This table collects calculated effective hole mass, minimum direct gap and effective electron mass for 9 crystals of three elements. The calculations used PBE and were carried out in FLEUR MaX-R8.1. The crystal structures were relaxed with PBEsol before these calculations.

```
crystal   structure  hole mass (mₑ)  minimum direct gap (eV)  electron mass (mₑ)
InB3N4        P-43m            0.99                     3.43               0.892
TaGaC2       P6_3mc            1.00                     1.22               0.412
Sr4SeS3       Pm-3m            0.49                     2.36               0.402
LuTeF          R-3m            0.25                     0.80               0.348
RbAu3Se2      P-3m1            0.37                     1.63               0.308
TlBiI4         Cmmm            0.42                     1.01               0.301
BaNa2S2       P-3m1            1.01                     3.10               0.297
Mg3Cd2O5     I4/mmm            0.70                     2.19               0.233
SrMg2N2       P-3m1            0.49                     1.89               0.201
```

Of the crystals in the table, InB3N4 has the largest minimum direct gap, at 3.43 eV, and LuTeF has the smallest minimum direct gap, at 0.80 eV. The minimum direct gap mostly increases along with the effective hole mass, with some exceptions. The tendency does not hold for TaGaC2 and Sr4SeS3. Although TaGaC2 has a larger effective hole mass (1.00 mₑ against 0.49 mₑ), its minimum direct gap is smaller (1.22 eV against 2.36 eV).